# Calculated Debye temperature and volume per atom of crystals of space group R-3m that contain cadmium

Calculations with MACE-MPA-0 in MACE supply the Debye temperature and volume per atom of the 18 crystals of space group R-3m that contain cadmium shown below.

| crystal | elastic Debye temperature (K) | volume per atom (Å³) |
|---|---|---|
| ScAl3Cd2O8 | 533.34 | 11.38 |
| Mg2ZnCdO4 | 524.45 | 10.72 |
| MnCdO2 | 397.48 | 12.64 |
| VCdN2 | 379.46 | 11.00 |
| CdCN2 | 315.10 | 13.75 |
| Mn2CdFe4Ge | 309.81 | 12.84 |
| Mn2CdFe4Sn | 301.46 | 13.88 |
| Cd4SnS5 | 261.96 | 21.63 |
| Cd2SeS | 250.62 | 22.25 |
| Mn2CdFe4Pb | 231.77 | 14.45 |
| Mg4CdTe4Se | 231.70 | 25.97 |
| Cd3BiO8 | 210.30 | 18.76 |
| Ca3Li3CdPb | 183.54 | 28.02 |
| Tl2CdSe2O6 | 183.40 | 17.92 |
| MgCd | 173.93 | 22.61 |
| Ca3In3CdPb | 155.13 | 29.10 |
| Cd2AsI | 109.23 | 28.00 |
| TlCd3 | 69.41 | 25.51 |

The largest volume per atom in the table belongs to Ca3In3CdPb (29.10 Å³). The smallest is that of Mg2ZnCdO4 (10.72 Å³). A tendency is apparent: the Debye temperature is mostly lower in those crystals where the volume per atom is larger. The tendency does not hold for Cd2SeS and Tl2CdSe2O6. With a volume per atom of 22.25 Å³, Cd2SeS lies above Tl2CdSe2O6 at 17.92 Å³, yet the Debye temperature of Cd2SeS is higher, with 250.62 K against 183.40 K. The series Mn2CdFe4Ge 12.84 Å³, Mn2CdFe4Sn 13.88 Å³, Mn2CdFe4Pb 14.45 Å³ differs in one element only, taken successively down a group, and the volume per atom grows with each step. Taking separately the 4 crystals that contain manganese, one obtains a mean volume per atom of 13.45 Å³. The remaining crystals give 20.47 Å³.